# Crystals that contain oxygen, computed density and Young's modulus

Calculated values of density and Young's modulus for 15 crystals that contain oxygen follow. Method: MACE-MPA-0+D3(BJ). Program: MACE 0.3.16. The mean atomic mass requires no calculation beyond the formula.

\begin{tabular}{lrrr}
\hline
crystal & mean atomic mass (u) & density (g/cm³) & Young's modulus (GPa) \\
\hline
RbScHf2O6 (Amm2) & 58.34 & 6.93 & 181 \\
ZnGa4CdO8 (F-43m) & 41.76 & 6.23 & 161 \\
Mg4SiSnO8 (F-43m) & 26.57 & 4.17 & 217 \\
Mg4ZnO5 (C2/m) & 24.26 & 4.27 & 267 \\
Na2CaZrO4 (P-1) & 30.16 & 3.85 & 147 \\
Zn2Al3GaO8 (R-3m) & 29.24 & 4.93 & 241 \\
ScAl2Ga2In3O12 (R3) & 38.74 & 6.04 & 219 \\
MgZnCdO3 (Cm) & 41.68 & 5.19 & 85 \\
K2BiSbO4 (C2) & 59.12 & 5.28 & 49 \\
ZrTiPb2O6 (Cm) & 64.95 & 7.71 & 91 \\
Ca2TiSnO6 (Fm-3m) & 34.27 & 4.61 & 162 \\
ScTaO4 (Cmmm) & 48.32 & 6.70 & 232 \\
Sr2ZrPdO6 (Fm-3m) & 46.89 & 5.86 & 176 \\
YAl3O6 (R3) & 26.58 & 4.56 & 262 \\
GePbCO (P3m1) & 76.96 & 8.12 & 75 \\
\hline
\end{tabular}

- K2BiSbO4 sits at the bottom in Young's modulus with 49 GPa. Mg4ZnO5 sits at the top with 267 GPa.
- Where the Young's modulus is higher, the mean atomic mass is usually lower.
- ScTaO4 has a higher Young's modulus than Na2CaZrO4 (232 GPa against 147 GPa). Its mean atomic mass is nevertheless higher: 48.32 u against 30.16 u.
- RbScHf2O6 compared with MgZnCdO3 is an exception too. Although the Young's modulus of RbScHf2O6 is higher (181 GPa against 85 GPa), its mean atomic mass is higher: 58.34 u against 41.68 u.